Band gap and formation energy in a set of crystals that contain oxygen

This table covers band gap and formation energy for 13 crystals that contain oxygen. The numbers come from calculations. They were run in GPAW with PBEsol.

| crystal | structure | band gap (eV) | formation energy (eV/atom) |
|---|---|---|---|
| VAlO3 | R-3 | 0.0 | −2.620 |
| ScTiBi2O6 | Amm2 | 0.0 | −2.210 |
| LaSc2BiO6 | Pmm2 | 3.0 | −2.941 |
| ZrTiGe2O6 | Fm-3m | 1.7 | −2.080 |
| BaSrCuO3 | Imm2 | 0.0 | −2.045 |
| Ti2MnFeO6 | R3 | 0.0 | −2.267 |
| HfGeO3 | Amm2 | 2.4 | −2.410 |
| LaInO3 | cubic perovskite | 1.9 | −2.270 |
| Ca3SnO | Pm-3m | 0.0 | −1.690 |
| FeRuBiSbO6 | R3 | 0.0 | −1.080 |
| LaYSc2O6 | P-3m1 | 3.2 | −3.552 |
| Cd2Bi2O7 | Fd-3m | 0.0 | −0.941 |
| ZrTi3O8 | P1 | 2.5 | −3.186 |

The top value of the formation energy belongs to Cd2Bi2O7: −0.941 eV/atom. The bottom value belongs to LaYSc2O6: −3.552 eV/atom. The formation energy tends to go against the band gap. Crystals whose band gap is larger mostly have a formation energy that is lower.

Not every pair fits. ZrTiGe2O6 has the larger band gap, 1.7 eV compared with 0.0 eV for VAlO3. Its formation energy, −2.080 eV/atom, is higher than the −2.620 eV/atom of VAlO3. The mean formation energy is −2.921 eV/atom for the 3 crystals that contain lanthanum. It is −2.053 eV/atom for the remaining ones.